Elastic constant C11, Debye temperature and minimum direct gap for crystals that contain antimony

For 16 crystals that contain antimony we ran PBE calculations in GPAW. The table shows the resulting elastic constant C11, Debye temperature and minimum direct gap. We list the mean atomic mass for reference. It is obtained from the formula alone.

```
crystal	mean atomic mass (u)	C11 (GPa)	elastic Debye temperature (K)	minimum direct gap (eV)
BSb (wurtzite)	66.28	221.57	470.2	1.22
AlBSbAs (P3m1)	58.62	155.55	404.7	0.82
TaFeSb (half-Heusler)	119.52	326.03	360.4	1.47
Al4SbAs3 (P-43m)	56.81	95.77	351.4	0.75
Al3SbAs2 (I-4m2)	58.76	114.32	341.5	1.10
Ga3SbP2 (I-4m2)	65.48	126.93	340.4	0.35
Al2SbAs (P3m1)	62.66	103.05	319.0	0.28
AlGaSbAs (P3m1)	73.35	104.55	298.0	0.19
KSbS2 (R-3m)	56.24	77.85	289.9	1.40
ScPtSb (half-Heusler)	120.60	169.88	286.7	0.70
Sr4Sb2O (I4/mmm)	87.14	85.12	256.1	1.16
Na3Sb (P6_3/mmc)	47.68	40.96	226.8	0.41
K2Sn2SbP (P3m1)	78.06	48.44	199.3	0.25
Li3SbS4 (P-43m)	33.85	24.60	188.8	2.67
Cs2AgSbBr6 (Fm-3m)	97.49	32.35	131.9	1.90
Li3SbTe4 (P-43m)	81.62	12.63	95.4	0.88
```

Crystals with a higher elastic constant C11 tend to have a higher Debye temperature as well, though not in every case. Compare ScPtSb with Al4SbAs3: ScPtSb has a higher elastic constant C11 (169.88 GPa versus 95.77 GPa), and still its Debye temperature of 286.7 K is lower than the 351.4 K of Al4SbAs3.